### Band gaps of crystals that contain gallium

Calculated with MN12-SX in VASP, the band gaps of 10 crystals that contain gallium are summarized in the following table. Each structure had been relaxed with r2SCAN before the present calculations. Unlike the other columns, the mean atomic mass is obtained from the formula rather than from the calculations.

```
crystal    structure  band gap (eV)  mean atomic mass (u)
GaSb       rock salt           0.00                    96
AlGaS2        I4/mcm           1.22                    40
Ga2S3             Cc           3.01                    47
Ga2Ru           Fddd           0.73                    80
GaP        rock salt           0.00                    50
GaAs     zinc blende           1.23                    72
AlGaSe2       I4/mcm           1.22                    64
GaInP2        P4/mmm           0.00                    62
AlGaTe2       I4/mcm           1.38                    88
GaAs       rock salt           0.00                    72
```

Within this set, the mean atomic mass shows no evident dependence on the band gap. Although their band gaps are almost equal, 1.22 eV for AlGaS2 and 1.23 eV for GaAs (zinc blende), the mean atomic masses differ markedly: 40 u against 72 u.